Below are elastic constant C11 and density for 11 crystals of space group P6_3/mmc. All numbers come from PET-OMat-S calculations run in UPET.

```json
[
  {"crystal": "GaInTe3", "C11 (GPa)": 47.7, "density (g/cm³)": 5.672},
  {"crystal": "Ac3Ge", "C11 (GPa)": 43.4, "density (g/cm³)": 8.914},
  {"crystal": "Cr3Sn", "C11 (GPa)": 218.5, "density (g/cm³)": 8.051},
  {"crystal": "HfCu3", "C11 (GPa)": 157.1, "density (g/cm³)": 10.524},
  {"crystal": "ScTl3C3", "C11 (GPa)": 174.9, "density (g/cm³)": 9.446},
  {"crystal": "CrCoSi", "C11 (GPa)": 342.8, "density (g/cm³)": 6.763},
  {"crystal": "LiTi2", "C11 (GPa)": 111.8, "density (g/cm³)": 3.496},
  {"crystal": "CrMoC2", "C11 (GPa)": 583.7, "density (g/cm³)": 7.609},
  {"crystal": "Au", "C11 (GPa)": 148.9, "density (g/cm³)": 18.211},
  {"crystal": "MnInPt", "C11 (GPa)": 147.6, "density (g/cm³)": 11.507},
  {"crystal": "Ba3AgN", "C11 (GPa)": 31.4, "density (g/cm³)": 4.868}
]
```

Between Ba3AgN (31.4 GPa) and CrMoC2 (583.7 GPa) lies the whole spread of elastic constant C11 in this table. No clear relation between elastic constant C11 and density shows up in this table. The 3 crystals that contain chromium have a mean elastic constant C11 of 381.7 GPa. The others average 107.8 GPa.